# Computed Poisson's ratio, elastic constant C33 and volume per atom for crystals that contain nitrogen

The table lists Poisson's ratio, elastic constant C33 and volume per atom for 18 crystals that contain nitrogen, calculated with MACE-MPA-0 in MACE.

| crystal | Poisson's ratio | C33 (GPa) | volume per atom (Å³) |
|---|---|---|---|
| Ta2WN3 (P-62m) | 0.399 | 498 | 10.97 |
| HgSiBiN (P3m1) | 0.385 | 87 | 23.42 |
| Al2PN (R-3m) | 0.361 | 249 | 11.84 |
| Nb2VCN2 (I4/mmm) | 0.352 | 334 | 10.63 |
| CrBeN2 (P6_3/mmc) | 0.342 | 579 | 7.28 |
| SrTiN2 (P4/nmm) | 0.339 | 204 | 14.93 |
| In6P5N (P31m) | 0.327 | 122 | 24.26 |
| In8As4P3N (R3m) | 0.326 | 105 | 26.43 |
| TaNb4N5 (P-6m2) | 0.312 | 799 | 10.91 |
| V2SiS2N2 (P-6m2) | 0.311 | 307 | 11.70 |
| Ga3In5N8 (P-4) | 0.300 | 166 | 14.30 |
| Hf3V2N5 (R-3m) | 0.294 | 384 | 10.53 |
| ZrHf2Cr2N5 (R3m) | 0.284 | 333 | 10.60 |
| Hf3Ge3N8 (R-3m) | 0.276 | 400 | 11.87 |
| WMo7N8 (P3m1) | 0.274 | 855 | 9.94 |
| HfTiCN (P4mm) | 0.232 | 510 | 11.14 |
| YSc2InN4 (I-4m2) | 0.223 | 305 | 12.71 |
| BeGeN2 (I-42d) | 0.207 | 314 | 9.46 |

Elastic constant C33 is highest for WMo7N8, at 855 GPa, and lowest for HgSiBiN, at 87 GPa. Elastic constant C33 and volume per atom tend to move in opposite directions: where elastic constant C33 is higher, volume per atom is usually smaller. An exception: HfTiCN has a higher elastic constant C33 than BeGeN2 (510 GPa, 314 GPa), while its volume per atom of 11.14 Å³ is larger than the 9.46 Å³ of BeGeN2. Averaged over the 3 crystals that contain phosphorus, elastic constant C33 is 159 GPa. Over the remaining crystals it is 405 GPa.

Not all of these crystals are known to be makeable. Some are purely hypothetical, and these calculations cannot tell which can be made.